The table lists the change in volume per atom, distance to the site's neighbours and substitution energy of 8 bromine-doped crystals, calculated with PBE in GPAW 26.7.0.

```json
[
  {"crystal": "Hf2CS", "crystal structure": "R-3m", "defect": "Br-doped, cell of 28 atoms", "change in volume (%)": 1.729, "mean distance to neighbours (Å)": 2.81, "substitution energy (eV)": 2.3},
  {"crystal": "LiGaS2", "crystal structure": "I-42d", "defect": "Br-doped, cell of 32 atoms", "change in volume (%)": 2.502, "mean distance to neighbours (Å)": 2.62, "substitution energy (eV)": 1.4},
  {"crystal": "Ca3TeC", "crystal structure": "Pm-3m", "defect": "Br-doped, cell of 35 atoms", "change in volume (%)": 0.255, "mean distance to neighbours (Å)": 3.62, "substitution energy (eV)": 0.8},
  {"crystal": "Na2Ga2Se3", "crystal structure": "C2/m", "defect": "Br-doped, cell of 28 atoms", "change in volume (%)": 2.369, "mean distance to neighbours (Å)": 2.80, "substitution energy (eV)": 0.8},
  {"crystal": "Ge2Se3S", "crystal structure": "C2", "defect": "Br-doped, +2% biaxial strain in the (100) plane, cell of 36 atoms", "change in volume (%)": 1.782, "mean distance to neighbours (Å)": 2.57, "substitution energy (eV)": 0.5},
  {"crystal": "ZnGeSeC", "crystal structure": "R3m", "defect": "Br-doped, cell of 28 atoms", "change in volume (%)": 1.551, "mean distance to neighbours (Å)": 2.60, "substitution energy (eV)": 0.4},
  {"crystal": "Sn2SbCl", "crystal structure": "R-3m", "defect": "Br-doped, cell of 28 atoms", "change in volume (%)": 0.907, "mean distance to neighbours (Å)": 3.26, "substitution energy (eV)": 0.2},
  {"crystal": "ZnHgTeSe", "crystal structure": "Pmm2", "defect": "Br-doped, cell of 32 atoms", "change in volume (%)": 0.781, "mean distance to neighbours (Å)": 2.96, "substitution energy (eV)": -0.2}
]
```

- The distance to the site's neighbours ranges from 2.57 Å for Br-doped Ge2Se3S to 3.62 Å for Br-doped Ca3TeC.
- A larger distance to the site's neighbours mostly goes with a smaller change in volume per atom in these crystals.
- A deviation: Br-doped LiGaS2 has distance to the site's neighbours 2.62 Å and change in volume per atom 2.502 %, while Br-doped Ge2Se3S has distance to the site's neighbours 2.57 Å and change in volume per atom 1.782 %. Although the distance to the site's neighbours of Br-doped LiGaS2 is larger, its change in volume per atom is larger.

The defect energies given are for neutral defects, with atoms exchanged with the pure elements.